## Films with (10-10) faces that contain silicon and their calculated work function and density of states near the Fermi level

The table below lists the work function and density of states near the Fermi level of 10 films with (10-10) faces that contain silicon, all calculated with PBEsol in VASP.

| crystal | crystal structure | film | work function (eV) | DOS within 0.2 eV of the Fermi level (states/eV per atom) |
|---|---|---|---|---|
| Si2GeC(10-10) | P6_3mc | 11.8 Å | 5.014 | 0.3 |
| Pt2Si(10-10) | P-62m | 11.2 Å | 5.202 | 0.3 |
| TiCoSi(10-10) | P-62m | 20.6 Å | 3.976 | 0.8 |
| CoNi2Si6(10-10) | P-3m1 | 6.5 Å | 4.873 | 0.5 |
| PdPtSi(10-10) | P-62m | 22.2 Å | 4.957 | 0.2 |
| ScHfSi(10-10) | P6_3/mmc | 4.0 Å | 3.086 | 1.6 |
| MnAl2Si(10-10) | P6_3/mmc | 10.3 Å | 4.516 | 0.5 |
| TiReSi(10-10) | P-62m | 7.8 Å | 4.606 | 0.8 |
| ZrReSi(10-10) | P-62m | 6.0 Å | 4.038 | 0.7 |
| Pd2Si(10-10) | P-62m | 11.2 Å | 4.833 | 0.3 |

If we compare two crystals, the one with the larger work function will in most cases have the lower density of states near the Fermi level. Pt2Si(10-10) and PdPtSi(10-10) go against this. Although Pt2Si(10-10) has the larger work function of the two (5.202 eV and 4.957 eV), its density of states near the Fermi level of 0.3 states/eV per atom is higher than the 0.2 states/eV per atom of PdPtSi(10-10). The work function is largest for Pt2Si(10-10), at 5.202 eV, and smallest for ScHfSi(10-10), at 3.086 eV.